Calculations with PBE+D3 in CP2K provided the change in volume per atom and distance to the site's neighbours of 8 point defects in crystals that contain phosphorus, which are summarized in the table below.

\begin{tabular}{lrrrr}
\hline
crystal & crystal structure & defect & change in volume (\%) & mean distance to neighbours (Å) \\
\hline
B7PN6 & I-4m2 & 14.3\% Ge & 13.1 & 2.080 \\
Al4AsP3 & Amm2 & 12.5\% Pb & 4.6 & 2.659 \\
In4PN3 & P-43m & Ge-doped, cell of 32 atoms & 1.1 & 2.508 \\
InBP2 & P-4m2 & Sn-doped, cell of 32 atoms & 0.0 & 2.517 \\
Cd2PCl & R3m & S-doped, +2.4\% biaxial strain in the (0001) plane, cell of 28 atoms & -0.1 & 2.594 \\
Al2GaAsP2 & P3m1 & Zn-doped, cell of 24 atoms & -0.4 & 2.427 \\
Ga2InAs2P & P3m1 & 25\% Si & -0.7 & 2.413 \\
GaIn2P3 & P3m1 & Zn-doped, cell of 24 atoms & -2.7 & 2.381 \\
\hline
\end{tabular}

For these crystals, knowing the change in volume per atom says little about the distance to the site's neighbours.